Listed below are the Poisson's ratio, density, minimum direct gap and transverse speed of sound of 10 crystals that contain sulfur, as calculated in the unnamed code with r2SCAN.

```json
[
  {"crystal": "RuS2 (Pa-3)", "Poisson's ratio": 0.21, "density (g/cm³)": 6.142, "minimum direct gap (eV)": 1.1, "transverse speed of sound (km/s)": 4.638},
  {"crystal": "Ca3SiS (Imma)", "Poisson's ratio": 0.31, "density (g/cm³)": 2.113, "minimum direct gap (eV)": 0.9, "transverse speed of sound (km/s)": 2.917},
  {"crystal": "Cu2HgGeTeSeS2 (Cm)", "Poisson's ratio": 0.33, "density (g/cm³)": 6.107, "minimum direct gap (eV)": 0.2, "transverse speed of sound (km/s)": 1.989},
  {"crystal": "FeS2 (Pa-3)", "Poisson's ratio": 0.15, "density (g/cm³)": 5.049, "minimum direct gap (eV)": 1.0, "transverse speed of sound (km/s)": 5.353},
  {"crystal": "MgHg4S5 (I-4m2)", "Poisson's ratio": 0.38, "density (g/cm³)": 6.474, "minimum direct gap (eV)": 0.4, "transverse speed of sound (km/s)": 1.557},
  {"crystal": "Li2In2SeS3 (C2)", "Poisson's ratio": 0.31, "density (g/cm³)": 3.674, "minimum direct gap (eV)": 2.5, "transverse speed of sound (km/s)": 2.162},
  {"crystal": "Li3NbS4 (P-43m)", "Poisson's ratio": 0.25, "density (g/cm³)": 1.801, "minimum direct gap (eV)": 3.4, "transverse speed of sound (km/s)": 1.960},
  {"crystal": "TlAgS (Pnma)", "Poisson's ratio": 0.36, "density (g/cm³)": 7.838, "minimum direct gap (eV)": 0.6, "transverse speed of sound (km/s)": 1.175},
  {"crystal": "Zn2SeS (P-4m2)", "Poisson's ratio": 0.30, "density (g/cm³)": 4.756, "minimum direct gap (eV)": 2.2, "transverse speed of sound (km/s)": 2.621},
  {"crystal": "ZnHg4S5 (I-4m2)", "Poisson's ratio": 0.37, "density (g/cm³)": 6.938, "minimum direct gap (eV)": 0.2, "transverse speed of sound (km/s)": 1.577}
]
```

In most cases, a higher Poisson's ratio is accompanied by a lower transverse speed of sound. Ca3SiS departs from this tendency: its Poisson's ratio is higher than that of Li3NbS4 (0.31 against 0.25), yet its transverse speed of sound is higher (2.917 km/s against 1.960 km/s). The 3 crystals that contain mercury have a mean transverse speed of sound of 1.708 km/s, against 2.975 km/s for the remaining crystals.